# Computed degree of spin polarisation near the Fermi level, maximum atomic spin moment and formation energy of crystals of four elements

For each of 7 crystals of four elements, the degree of spin polarisation near the Fermi level, maximum atomic spin moment and formation energy were calculated with PBEsol in VASP and entered in the table below.

```json
[
  {"crystal": "BaSc2FeO6 (R-3)", "degree of spin polarisation (%)": 100, "max. spin moment of an atom (μB)": 1.693, "formation energy (eV/atom)": -2.611},
  {"crystal": "LaV2BiO6 (R32)", "degree of spin polarisation (%)": 92, "max. spin moment of an atom (μB)": 1.673, "formation energy (eV/atom)": -2.416},
  {"crystal": "VMnB2O6 (R-3)", "degree of spin polarisation (%)": 100, "max. spin moment of an atom (μB)": 4.109, "formation energy (eV/atom)": -2.236},
  {"crystal": "CeMnSbO (P4/nmm)", "degree of spin polarisation (%)": 47, "max. spin moment of an atom (μB)": 2.184, "formation energy (eV/atom)": -1.612},
  {"crystal": "SrCoCO2 (P4/mmm)", "degree of spin polarisation (%)": 45, "max. spin moment of an atom (μB)": 0.735, "formation energy (eV/atom)": -0.708},
  {"crystal": "ZrIrMo2Si4 (Pm)", "degree of spin polarisation (%)": 3, "max. spin moment of an atom (μB)": 0.383, "formation energy (eV/atom)": -0.446},
  {"crystal": "CoNiPdPt (P2/m)", "degree of spin polarisation (%)": 71, "max. spin moment of an atom (μB)": 1.941, "formation energy (eV/atom)": 0.029}
]
```

CoNiPdPt shows the highest formation energy in the table (0.029 eV/atom), BaSc2FeO6 the lowest (−2.611 eV/atom). Sorting the table by degree of spin polarisation near the Fermi level shows the formation energy decreasing for the most part. The tendency fails for CoNiPdPt relative to SrCoCO2: the degree of spin polarisation near the Fermi level is higher for CoNiPdPt (71 %, as against 45 %), whereas the formation energy is higher (0.029 eV/atom, as against −0.708 eV/atom).